The density of states near the Fermi level and maximum shift of a host atom of point defects in crystals that contain molybdenum

The table below lists the density of states near the Fermi level and maximum shift of a host atom of 15 point defects in crystals that contain molybdenum. All values were calculated with PBEsol in VASP 6.6.1.

| crystal | crystal structure | defect | DOS within 0.4 eV of the Fermi level (states/eV per atom) | max. shift of a host atom (Å) |
|---|---|---|---|---|
| WMoSi3Ge | P4mm | W-on-Mo antisite, cell of 24 atoms | 0.2 | 0.00 |
| TaMoN2 | P-3m1 | Ta-on-Mo antisite, cell of 36 atoms | 0.4 | 0.03 |
| TaMoCN | P-6m2 | Mo-on-Ta antisite (next to 6 N), cell of 32 atoms | 0.4 | 0.04 |
| ReMoTe2S2 | Imm2 | Te-on-S antisite (next to 2 Mo and 1 Re), cell of 24 atoms | 0.4 | 0.05 |
| Ti3Al8Mo | Imm2 | Al vacancy (site 6 of 8), cell of 23 atoms | 0.6 | 0.08 |
| TiNb2MoN4 | Pmm2 | Nb vacancy (site 2 of 2), cell of 31 atoms | 0.3 | 0.09 |
| MoN | WC type | Mo vacancy, cell of 35 atoms | 0.5 | 0.11 |
| W3MoSi7Ge | Pm | Si vacancy (site 6 of 7), cell of 23 atoms | 0.4 | 0.12 |
| W2Mo3N5 | P-6m2 | Mo vacancy (site 1 of 2), cell of 39 atoms | 0.5 | 0.13 |
| W4MoSi10 | Immm | Si vacancy (next to 1 Mo, 5 Si and 4 W), cell of 29 atoms | 0.3 | 0.13 |
| HfMoN2 | P-6m2 | N vacancy (next to 3 Hf and 3 Mo), cell of 31 atoms | 0.4 | 0.17 |
| Ir3Mo | Cu3Au type | O interstitial, cell of 33 atoms | 0.7 | 0.21 |
| IrMoO5 | Amm2 | O vacancy (next to 1 Ir and 2 Mo), cell of 27 atoms | 0.3 | 0.28 |
| MoSiC2 | P-4m2 | Si-on-C antisite, cell of 32 atoms | 0.5 | 0.47 |
| WMoN2 | P6_3/mmc | B interstitial, cell of 33 atoms | 0.4 | 0.59 |

The maximum shift of a host atom ranges from 0.00 Å for the W-on-Mo antisite in WMoSi3Ge to 0.59 Å for the B interstitial in WMoN2. There is no clear connection here between the maximum shift of a host atom and the density of states near the Fermi level.